### Results for crystals of space group R3m that contain sulfur: band gaps

Below are the calculated band gaps of 11 crystals of space group R3m that contain sulfur. The calculations used LDA as implemented in CP2K 2026.2. The geometries of the crystals come from an earlier relaxation with PBE+D3(BJ). The mean atomic mass depends only on the formula of a crystal and is therefore not part of the calculated results.

| crystal | band gap (eV) | mean atomic mass (u) |
|---|---|---|
| BiSbTe2S | 0.53 | 123.60 |
| BiSb3Te3S3 | 0.27 | 105.32 |
| In2SeS | 0.23 | 85.17 |
| Ga4TeSe2S | 0.24 | 74.56 |
| GaInSeS | 0.50 | 73.89 |
| MoSeS | 0.62 | 68.99 |
| CdSnS3 | 0.00 | 65.46 |
| GaInS2 | 0.66 | 62.17 |
| Mo2SeS3 | 0.64 | 61.18 |
| MoS2 | 0.73 | 53.36 |
| MnGa2S4 | 0.00 | 46.09 |

The mean band gap is 0.66 eV for the 3 crystals that contain molybdenum and 0.30 eV for all other entries. Sorting the crystals by mean atomic mass does not bring any clear order into their band gaps.